## Densities of states near the Fermi level of crystals that contain platinum

I ran r2SCAN calculations in VASP for 17 crystals that contain platinum. The table gives their densities of states near the Fermi level. The geometries come from an earlier relaxation with PBE. That is not the method behind the values here. Mean atomic mass needs no calculation here. The formula alone gives it.

```
crystal                mean atomic mass (u)  DOS within 0.2 eV of the Fermi level (states/eV per atom)
CdPt2Sn (P-6m2)                       155.3                                                      0.344
Cd3Pt3SnSb (Pmm2)                     145.4                                                      0.289
Ga2Pt3Sb2 (C2/m)                      138.3                                                      0.326
Pt2Ir2SiGe3 (Pm)                      127.6                                                      0.141
TaNbPtRu5 (Pmm2)                      121.8                                                      0.911
TiPt (R-3m)                           121.5                                                      1.261
PtSi (Pnma)                           111.6                                                      0.229
PtIrSi2 (Pmn2_1)                      110.9                                                      0.124
MnFe3CoPt3 (P-4m2)                    108.3                                                      0.582
ZrPtGe2 (Pmn2_1)                      107.9                                                      0.380
Ni3Pt3Si2 (Pmmm)                      102.2                                                      0.433
NiPtSi (half-Heusler)                  94.0                                                      0.603
Ga2Cu2Pt (R3m)                         92.3                                                      0.400
AlNiPtAs (Pmn2_1)                      88.9                                                      0.296
CoNiPt2Si4 (Pm)                        77.5                                                      0.263
TiPtSi2 (Pmc2_1)                       74.8                                                      0.387
Fe5Co4Pt (P4/mmm)                      71.0                                                      0.416
```

In this set, the mean atomic mass doesn't follow the density of states near the Fermi level in any clear direction. The density of states near the Fermi level of TiPt is the highest here, 1.261 states/eV per atom. The density of states near the Fermi level of PtIrSi2 is the lowest, 0.124 states/eV per atom.